Calculated density and effective electron mass of crystals of space group P6_3/mmc

The table lists density and effective electron mass for 7 crystals of space group P6_3/mmc, calculated with rVV10 in VASP.

```
crystal  density (g/cm³)  electron mass (mₑ)
BN                   2.3                0.55
MoS2                 4.8                0.66
MoSe2                6.6                0.61
MoTe2                7.3                0.53
WS2                  7.4                0.56
WSe2                 8.8                0.52
WTe2                 9.1                0.46
```

The density is highest for WTe2, at 9.1 g/cm³, and lowest for BN, at 2.3 g/cm³. As effective electron mass rises, density mostly falls.

MoSe2 and BN break the pattern. The effective electron mass of MoSe2 is larger (0.61 mₑ against 0.55 mₑ), but its density is higher (6.6 g/cm³ against 2.3 g/cm³). Averaged over the 3 crystals that contain tungsten, the density is 8.4 g/cm³. Over the remaining crystals it is 5.2 g/cm³.